Listed below are the band gap, lattice parameter a and density of 9 crystals with the rock-salt structure that contain oxygen, as calculated in VASP 6.6.1 with LAK.

| crystal | band gap (eV) | a (Å) | density (g/cm³) |
|---|---|---|---|
| CdO | 0.23 | 4.7859 | 7.78 |
| NiO | 1.24 | 4.2391 | 6.51 |
| SrO | 3.84 | 5.2064 | 4.88 |
| BaO | 2.51 | 5.6016 | 5.79 |
| ZnO | 1.63 | 4.3248 | 6.68 |
| ZrO | 0.00 | 4.6369 | 7.14 |
| EuO | 0.00 | 5.1178 | 8.32 |
| FeO | 0.00 | 4.3058 | 5.98 |
| MgO | 5.95 | 4.2032 | 3.60 |

Of the crystals in the table, BaO has the largest lattice parameter a (5.6016 Å) and MgO the smallest (4.2032 Å). No clear connection between the density and the lattice parameter a can be discerned in these data.